# Elastic constant C44 and Young's modulus of crystals of space group Pa-3

Below are 8 crystals of space group Pa-3. Their elastic constant C44 and Young's modulus were calculated with MACE-MPA-0. The program was MACE 0.3.16.

```
crystal  C44 (GPa)  Young's modulus (GPa)
AlAs          37.0                   87.5
TaO2          54.9                  186.1
AlSb          22.7                   59.2
HfO2          89.7                  273.9
HfS2O6        25.9                   51.0
RuO2         110.5                  304.7
AlN          100.8                  281.9
PtP2          82.2                  268.3
```

The highest Young's modulus in the table belongs to RuO2, at 304.7 GPa. The lowest belongs to HfS2O6, at 51.0 GPa. As a rule, a higher elastic constant C44 goes with a higher Young's modulus in this table. An exception is HfS2O6. Its elastic constant C44 of 25.9 GPa is higher than the 22.7 GPa of AlSb. Its Young's modulus of 51.0 GPa is lower than the 59.2 GPa of AlSb.